We calculated the surface energy and mean nearest-neighbour distance of 6 films with (110) faces that contain phosphorus with MACE-MPA-0+D3(BJ), running the calculations in MACE. The table gathers the results.

```
crystal       crystal structure    film  surface energy (J/m²)  mean nearest-neighbour distance (Å)
BP(110)             zinc blende  11.2 Å                   2.22                                 1.91
AlP(110)            zinc blende   5.8 Å                   1.10                                 2.31
InP(110)            zinc blende  10.5 Å                   0.78                                 2.53
NbP(110)                 I4_1md   3.5 Å                   2.51                                 2.48
GaP(110)            zinc blende   5.8 Å                   1.01                                 2.33
SrCaPCl(110)             P4/mmm  15.2 Å                   0.51                                 2.87
```

The highest surface energy belongs to NbP(110) (2.51 J/m²), the lowest to SrCaPCl(110) (0.51 J/m²). Sort the rows by surface energy and the mean nearest-neighbour distance mostly drops as you go, so a higher surface energy usually means a smaller mean nearest-neighbour distance. The trend breaks for NbP(110) and AlP(110): NbP(110) has a higher surface energy (2.51 J/m², against 1.10 J/m² for AlP(110)), but the mean nearest-neighbour distance of NbP(110) is larger, at 2.48 Å against 2.31 Å.